Calculated band gaps for crystals that contain lead

I calculated the band gaps of 13 crystals that contain lead with PBE0, using VASP 6.6.1, and the table lists the results. The structures used here had been relaxed beforehand with PBE, not with the method of the calculations themselves. Of the quantities listed, only the mean atomic mass is not a calculated value, because it is given by the formula.

| crystal | structure | mean atomic mass (u) | band gap (eV) |
|---|---|---|---|
| HgPb4S5 | I-4m2 | 118.97 | 2.21 |
| PbTiO3 | I4/mcm | 60.61 | 3.64 |
| BaTiSnPbO6 | F-43m | 60.71 | 4.97 |
| Mg3SnPb2Se6 | C2/m | 89.99 | 1.81 |
| SrTi2PbO6 | Pmm2 | 48.65 | 4.58 |
| SrPbPI | Pmm2 | 113.17 | 1.30 |
| ZnSnPb4Te6 | P-3m1 | 148.21 | 1.12 |
| Mg2ZnPbTe4 | R3m | 103.95 | 2.43 |
| BaTi2PbO6 | Pmm2 | 53.63 | 4.30 |
| TaAlPb2O6 | P4/mmm | 71.83 | 3.27 |
| YTaPb2O6 | Amm2 | 78.03 | 4.57 |
| HgPbSe2 | P-4m2 | 141.43 | 1.41 |
| PbF2 | fluorite | 81.73 | 6.51 |

The largest band gap in the table belongs to PbF2 (6.51 eV), the smallest to ZnSnPb4Te6 (1.12 eV). A larger band gap mostly goes with a lower mean atomic mass in this table. The mean atomic mass of PbF2 is higher than that of PbTiO3 (81.73 u against 60.61 u), even though PbF2 has the larger band gap (6.51 eV against 3.64 eV).